Band gap, volume per atom and density of crystals of space group Cmc2_1

Below are the band gap, volume per atom and density of 9 crystals of space group Cmc2_1. They come from rev-vdW-DF2 calculations in Quantum ESPRESSO.

\begin{tabular}{lrrr}
\hline
crystal & band gap (eV) & volume per atom (Å³) & density (g/cm³) \\
\hline
ScHO2 & 4.43 & 10.55 & 3.07 \\
HgCl2 & 2.67 & 28.80 & 5.22 \\
HgBr2 & 2.04 & 32.63 & 6.11 \\
HgI2 & 1.76 & 40.02 & 6.28 \\
GeSn3Se4 & 0.63 & 26.45 & 5.84 \\
SiTe & 0.30 & 28.31 & 4.57 \\
SnTe & 0.22 & 32.13 & 6.37 \\
GeSnTe4 & 0.00 & 31.02 & 6.26 \\
AsS & 0.00 & 20.78 & 4.27 \\
\hline
\end{tabular}

The largest volume per atom in the table belongs to HgI2 (40.02 Å³). The smallest volume per atom belongs to ScHO2 (10.55 Å³). Crystals with a larger volume per atom tend to have a higher density. An exception is HgCl2. Its volume per atom of 28.80 Å³ is larger than the 26.45 Å³ of GeSn3Se4. Its density of 5.22 g/cm³ is lower than the 5.84 g/cm³ of GeSn3Se4. Density is the mean atomic mass divided by the volume per atom. With mass in u and volume in Å³, multiplying by 1.6605 gives g/cm³.